# Mean nearest-neighbour distance and surface energy for a set of films with (11-20) faces

We calculated the mean nearest-neighbour distance and surface energy for 16 films with (11-20) faces and collected the results in the table below. The method was PET-MAD-S 1.6, and the program was UPET.

```json
[
  {"crystal": "B2PN(11-20)", "crystal structure": "R3m", "film": "4.3 Å", "mean nearest-neighbour distance (Å)": 1.612, "surface energy (J/m²)": 1.0},
  {"crystal": "Zr2TaSiC4(11-20)", "crystal structure": "P3m1", "film": "6.8 Å", "mean nearest-neighbour distance (Å)": 1.989, "surface energy (J/m²)": 1.8},
  {"crystal": "Mo2C(11-20)", "crystal structure": "P-3m1", "film": "6.1 Å", "mean nearest-neighbour distance (Å)": 2.052, "surface energy (J/m²)": 3.0},
  {"crystal": "LiCl(11-20)", "crystal structure": "wurtzite", "film": "9.8 Å", "mean nearest-neighbour distance (Å)": 2.316, "surface energy (J/m²)": 0.2},
  {"crystal": "CdZnS2(11-20)", "crystal structure": "P3m1", "film": "6.0 Å", "mean nearest-neighbour distance (Å)": 2.332, "surface energy (J/m²)": 0.4},
  {"crystal": "Li4CdP2(11-20)", "crystal structure": "R-3m", "film": "8.7 Å", "mean nearest-neighbour distance (Å)": 2.429, "surface energy (J/m²)": 0.6},
  {"crystal": "Al2Ga3SbAs4(11-20)", "crystal structure": "R3m", "film": "6.1 Å", "mean nearest-neighbour distance (Å)": 2.462, "surface energy (J/m²)": 0.7},
  {"crystal": "PdSe(11-20)", "crystal structure": "NiAs type", "film": "7.6 Å", "mean nearest-neighbour distance (Å)": 2.535, "surface energy (J/m²)": 0.5},
  {"crystal": "ZnTe(11-20)", "crystal structure": "wurtzite", "film": "4.3 Å", "mean nearest-neighbour distance (Å)": 2.573, "surface energy (J/m²)": 0.3},
  {"crystal": "Re(11-20)", "crystal structure": "hcp", "film": "9.6 Å", "mean nearest-neighbour distance (Å)": 2.580, "surface energy (J/m²)": 3.5},
  {"crystal": "Ru(11-20)", "crystal structure": "hcp", "film": "6.8 Å", "mean nearest-neighbour distance (Å)": 2.586, "surface energy (J/m²)": 3.5},
  {"crystal": "GaAlSb2(11-20)", "crystal structure": "R3m", "film": "4.3 Å", "mean nearest-neighbour distance (Å)": 2.612, "surface energy (J/m²)": 0.5},
  {"crystal": "AlGa2Sb3(11-20)", "crystal structure": "P3m1", "film": "6.6 Å", "mean nearest-neighbour distance (Å)": 2.643, "surface energy (J/m²)": 0.6},
  {"crystal": "CdHgTeSe(11-20)", "crystal structure": "P3m1", "film": "6.8 Å", "mean nearest-neighbour distance (Å)": 2.669, "surface energy (J/m²)": 0.2},
  {"crystal": "AgAu(11-20)", "crystal structure": "WC type", "film": "4.3 Å", "mean nearest-neighbour distance (Å)": 2.809, "surface energy (J/m²)": 1.1},
  {"crystal": "Pb2TeSe(11-20)", "crystal structure": "R-3m", "film": "9.0 Å", "mean nearest-neighbour distance (Å)": 2.913, "surface energy (J/m²)": 0.3}
]
```

Looking down the mean nearest-neighbour distance column, we found the largest value for Pb2TeSe(11-20) (2.913 Å) and the smallest for B2PN(11-20) (1.612 Å). We looked for a trend between the mean nearest-neighbour distance and the surface energy and did not find one in this table.